### Computed net spin moment per atom and band gap on the k-point mesh of crystals that contain oxygen

The following values are calculated, not measured: net spin moment per atom and band gap on the k-point mesh for 9 crystals that contain oxygen, obtained with r2SCAN in VASP. These values refer to structures relaxed beforehand with PBE+U. Zero stands for any gap under 0.1 eV.

| crystal | structure | net moment per atom (μB) | gap on the k-point mesh (eV) |
|---|---|---|---|
| Mn2Cr2CuO8 | Cmce | 0.91 | 0.00 |
| MnFe2O4 | spinel | 0.71 | 0.26 |
| VAg2O3 | P2_1/c | 0.17 | 0.29 |
| SrVBO4 | Ccc2 | 0.29 | 0.49 |
| MnIn2O5 | Cmc2_1 | 0.38 | 0.62 |
| KV2AgO6 | C2/c | 0.00 | 2.05 |
| La2NiO4 | Cmce | 0.00 | 2.17 |
| Ta3NbV4O20 | Pm | 0.00 | 2.29 |
| La2Mn2SiO7 | P2_12_12 | 0.00 | 2.74 |

Crystals with a larger net spin moment per atom tend to have a smaller band gap on the k-point mesh, although the trend is not strict. This does not hold for MnIn2O5 and VAg2O3. Although the net spin moment per atom of MnIn2O5 is larger (0.38 μB compared with 0.17 μB), its band gap on the k-point mesh is larger (0.62 eV compared with 0.29 eV). Of the crystals listed, 4 contain manganese. Their mean net spin moment per atom is 0.50 μB, while the others have a mean of 0.09 μB.